## Ionisation energy, electron affinity and band gap calculated for films that contain phosphorus

This table records the calculated ionisation energy, electron affinity and band gap for 6 films that contain phosphorus. All calculations were done with vdW-DF-C09 in SIESTA 5.4.2. All structures used here had first been relaxed with PBE.

```
crystal	crystal structure	film	ionisation energy (eV)	electron affinity (eV)	band gap (eV)
Al2AsP(11-20)	P3m1	7.9 Å	5.60	3.8	1.82
BaFe2P2O8(100)	P-1	4.0 Å	4.82	4.1	0.74
B7P5N2(110)	–	11 Å, N at the surface	5.10	4.7	0.38
B7As2P5(110)	–	11 Å, As at the surface	5.34	4.9	0.41
BP(110)	zinc blende	6.4 Å	5.71	5.1	0.64
Al3AsP2(100)	I-4m2	5.9 Å	5.42	5.1	0.33
```

Al2AsP(11-20) gave the largest band gap of all the crystals listed (1.82 eV), and Al3AsP2(100) gave the smallest band gap (0.33 eV). A larger band gap tended to go with a smaller electron affinity in this set.

BP(110) did not follow this tendency. Its band gap was larger than that of B7P5N2(110) (0.64 eV against 0.38 eV), yet its electron affinity was larger, at 5.1 eV against 4.7 eV. We compared the 3 crystals that contain boron with the rest: their mean band gap was 0.48 eV, compared with 0.96 eV for the others.